**Point defects in crystals that contain copper and their calculated maximum shift of a host atom and outward shift of the neighbours**

The table below lists the maximum shift of a host atom and outward shift of the neighbours of 8 point defects in crystals that contain copper, all calculated with SevenNet-l3i5 in SevenNet 0.13.0.

| crystal | crystal structure | defect | max. shift of a host atom (Å) | mean outward shift of neighbours (Å) |
|---|---|---|---|---|
| CsCu4S3 | P4/mmm | Cs vacancy, cell of 31 atoms | 0.092 | -0.01 |
| CuAuSnBi | P3m1 | Sn-on-Cu antisite, cell of 36 atoms | 0.239 | 0.18 |
| CaCu2O3 | Pmmn | Cu vacancy, cell of 23 atoms | 0.708 | 0.30 |
| NiCu2 | I4/mmm | Ni vacancy, cell of 26 atoms | 0.037 | -0.02 |
| YCu4Au | F-43m | Y-on-Cu antisite, cell of 24 atoms | 0.135 | 0.11 |
| CuAu | WC type | Au-on-Cu antisite, cell of 36 atoms | 0.148 | 0.05 |
| ZrCuSi2 | P4/nmm | Si-on-Cu antisite, cell of 32 atoms | 0.109 | 0.01 |
| MgCu2 | cubic Laves | Cu vacancy, cell of 23 atoms | 0.046 | -0.04 |

At one end of the range stands the Cu vacancy in CaCu2O3, whose maximum shift of a host atom of 0.708 Å is the largest in the table, and at the other end the Ni vacancy in NiCu2, with 0.037 Å. There is a general tendency for the maximum shift of a host atom to be larger in crystals whose outward shift of the neighbours is larger. The tendency does not hold for every pair. The Ni vacancy in NiCu2 has the larger outward shift of the neighbours (-0.02 Å against -0.04 Å for the Cu vacancy in MgCu2), yet its maximum shift of a host atom of 0.037 Å is smaller than that of the Cu vacancy in MgCu2, at 0.046 Å.